The elastic constant C13, Young's modulus, bulk modulus and isotopically pure lattice thermal conductivity at 300 K of 16 crystals that contain gallium are tabulated below. I obtained them from calculations with PET-OMat-S, carried out in UPET 0.3.1.

| crystal | structure | C13 (GPa) | Young's modulus (GPa) | bulk modulus (GPa) | lattice thermal conductivity at 300 K, single isotopes (W/(m K)) |
|---|---|---|---|---|---|
| AlGaBi2 | R3m | 17.9 | 52 | 36.30 | 10.9 |
| AlGaBi2 | I-42d | 25.9 | 52 | 35.33 | 12.7 |
| Ga2InSbAs2 | P3m1 | 27.9 | 64 | 46.41 | 4.9 |
| GaAlSb2 | R3m | 23.3 | 73 | 47.94 | 28.5 |
| AlGa2Sb3 | I-4m2 | 33.3 | 74 | 47.24 | 27.7 |
| Ga4SbAs2P | R3m | 27.6 | 87 | 55.74 | 15.1 |
| Al2GaAs3 | P3m1 | 30.3 | 99 | 64.13 | 36.4 |
| Ga2InP3 | I-4m2 | 51.3 | 102 | 69.45 | 45.7 |
| AlGa2AsP2 | I-4m2 | 51.3 | 111 | 72.07 | 25.6 |
| GaAlP2 | P3m1 | 34.5 | 118 | 79.32 | 48.5 |
| Al2GaP3 | I-4m2 | 57.2 | 120 | 79.45 | 41.6 |
| Sc2AlGaN4 | I-4 | 130.6 | 164 | 154.51 | 37.8 |
| GaInO3 | P6_3/mmc | 116.8 | 190 | 165.74 | 16.9 |
| AlGa2In2N5 | I-4m2 | 116.7 | 208 | 148.77 | 75.6 |
| Ga2InN3 | P3m1 | 69.4 | 210 | 144.03 | 73.5 |
| AlGa2BN4 | P-42m | 148.4 | 343 | 209.41 | 74.1 |

Of all entries, AlGa2In2N5 shows the highest isotopically pure lattice thermal conductivity at 300 K (75.6 W/(m K)), while Ga2InSbAs2 shows the lowest isotopically pure lattice thermal conductivity at 300 K (4.9 W/(m K)). Young's modulus and isotopically pure lattice thermal conductivity at 300 K broadly move together. Most crystals with a higher Young's modulus also have a higher isotopically pure lattice thermal conductivity at 300 K. I find that GaInO3 and Ga2InP3 break the tendency. GaInO3 has the higher Young's modulus (190 GPa to 102 GPa), while its isotopically pure lattice thermal conductivity at 300 K, 16.9 W/(m K), is lower than that of Ga2InP3, 45.7 W/(m K). Crystals that contain nitrogen (4 of them) average 65.2 W/(m K) in isotopically pure lattice thermal conductivity at 300 K, while the remaining ones average 26.2 W/(m K).